## Calculated maximum atomic spin moments of crystals that contain chromium

For 8 crystals that contain chromium, the maximum atomic spin moments below were calculated with LAK in VASP 6.6.1. Structures: relaxed with r2SCAN before the calculations reported here. The mean atomic mass is not a calculated result. It follows from the formula.

```json
[
  {"crystal": "VCrO3 (R3c)", "mean atomic mass (u)": 30.19, "max. spin moment of an atom (μB)": 3.0},
  {"crystal": "Cr2CoO4 (spinel)", "mean atomic mass (u)": 32.42, "max. spin moment of an atom (μB)": 2.9},
  {"crystal": "K3NaCrCl6 (R-3m)", "mean atomic mass (u)": 36.82, "max. spin moment of an atom (μB)": 3.8},
  {"crystal": "LaCrO3 (Pnma)", "mean atomic mass (u)": 47.78, "max. spin moment of an atom (μB)": 2.8},
  {"crystal": "Zr4CrN5 (I4/m)", "mean atomic mass (u)": 48.69, "max. spin moment of an atom (μB)": 3.0},
  {"crystal": "CrBiO3 (R3c)", "mean atomic mass (u)": 61.79, "max. spin moment of an atom (μB)": 2.8},
  {"crystal": "CrRh3 (Cu3Au type)", "mean atomic mass (u)": 90.18, "max. spin moment of an atom (μB)": 3.0},
  {"crystal": "Cr5Te8 (C2/m)", "mean atomic mass (u)": 98.52, "max. spin moment of an atom (μB)": 3.4}
]
```

No clear link between mean atomic mass and maximum atomic spin moment appears in these data. The mean maximum atomic spin moment is 2.9 μB among the 4 crystals that contain oxygen and 3.3 μB among the rest.